The following table reports the density, elastic constant C13 and longitudinal speed of sound of 10 crystals that contain zinc. All values were computed at the SevenNet-l3i5 level with SevenNet.

```
crystal	density (g/cm³)	C13 (GPa)	longitudinal speed of sound (km/s)
Zn2CdHg3S6 (P3m1)	5.8	38.97	3.614
ZnSnAs2 (I-42d)	5.3	40.49	3.749
Zn2CdHgS4 (P3m1)	5.1	41.19	4.053
Mg2Zn2AgAu (P-6m2)	7.5	43.41	3.248
Mg2ZnCdSe4 (P4/mmm)	5.2	45.69	4.498
ZnBeS2 (I-42d)	3.4	60.18	6.190
Mg2MnZnO4 (P4mm)	4.7	98.17	6.838
Zn4SiGeO8 (I-4)	4.8	107.27	6.163
Zn5CuO6 (P-4m2)	5.5	120.63	5.596
Zn2CuO3 (I4/mmm)	6.8	154.82	5.977
```

Of all entries, Mg2Zn2AgAu shows the highest density, 7.5 g/cm³, and ZnBeS2 the lowest, 3.4 g/cm³. The data indicate an inverse tendency: where the longitudinal speed of sound is higher, the density is mostly lower. An exception is Zn2CuO3: its longitudinal speed of sound (5.977 km/s) is higher than that of ZnSnAs2 (3.749 km/s), yet its density (6.8 g/cm³) is higher than that of ZnSnAs2 (5.3 g/cm³). Zn5CuO6 and Zn2CdHgS4 likewise do not follow the tendency. With 5.596 km/s, the longitudinal speed of sound of Zn5CuO6 is higher than the 4.053 km/s of Zn2CdHgS4, but its density (5.5 g/cm³) is higher than that of Zn2CdHgS4 (5.1 g/cm³).